**Films with (0001) faces: ionisation energy, electron affinity and minimum direct gap**

For 16 films with (0001) faces I ran HSEsol calculations in VASP 6.6.1 to get the ionisation energy, electron affinity and minimum direct gap. The values are in the table. Geometries: relaxed earlier with PBEsol, then kept fixed for these calculations.

```
crystal           crystal structure                    film  ionisation energy (eV)  electron affinity (eV)  minimum direct gap (eV)
Ge(0001)                   P6_3/mmc        13.1 Å, H-capped                   4.741                     3.9                    0.870
Mg2Pt3O8(0001)                 R-3m                  14.5 Å                   8.180                     5.2                    2.992
SnO2(0001)                   P3_221                  10.4 Å                   8.628                     5.3                    3.323
SiO2(0001)                   P3_221                   9.1 Å                   9.659                     4.4                    5.373
Ge15Sb2N18(0001)                  –  8 Å, Sb at the surface                   5.716                     4.4                    1.330
Al2O3(0001)                    R-3c                   4.3 Å                   6.781                     1.9                    4.930
Ge15P2N18(0001)                   –   8 Å, P at the surface                   6.606                     4.5                    2.132
Lu2O3(0001)                   P-3m1                  11.4 Å                   7.727                     2.4                    5.367
Li2MgPb(0001)              P6_3/mmc                   4.3 Å                   3.059                     2.3                    0.731
Sn3N4(0001)                  P6_3/m                   8.6 Å                   6.520                     5.5                    0.972
Ge3N4(0001)                       –   8 Å, N at the surface                   6.816                     4.9                    1.936
Te(0001)                     P3_121                  11.9 Å                   5.499                     5.1                    0.750
Si3N4(0001)                  P6_3/m                   7.3 Å                   6.675                     3.5                    3.230
MgGeO3(0001)                    R-3                  13.8 Å                   7.144                     1.6                    5.595
SrCd2As2(0001)                P-3m1                   7.3 Å                   4.582                     3.6                    1.029
Ge15As2N18(0001)                  –  8 Å, As at the surface                   6.411                     4.4                    2.083
```

On the whole the ionisation energy goes up with the minimum direct gap, with some exceptions. Compare Al2O3(0001) and Mg2Pt3O8(0001). The minimum direct gap of Al2O3(0001) is larger (4.930 eV against 2.992 eV), and still its ionisation energy is lower (6.781 eV against 8.180 eV). There is one more case of this kind. Although the minimum direct gap of MgGeO3(0001) (5.595 eV) is larger than that of SnO2(0001) (3.323 eV), the ionisation energy of MgGeO3(0001) is lower, 7.144 eV compared with 8.628 eV for SnO2(0001). The minimum direct gap of MgGeO3(0001), 5.595 eV, is the largest minimum direct gap here, while that of Li2MgPb(0001), 0.731 eV, is the smallest minimum direct gap. Mean minimum direct gap: 4.597 eV over the 6 crystals that contain oxygen, 1.506 eV over all others.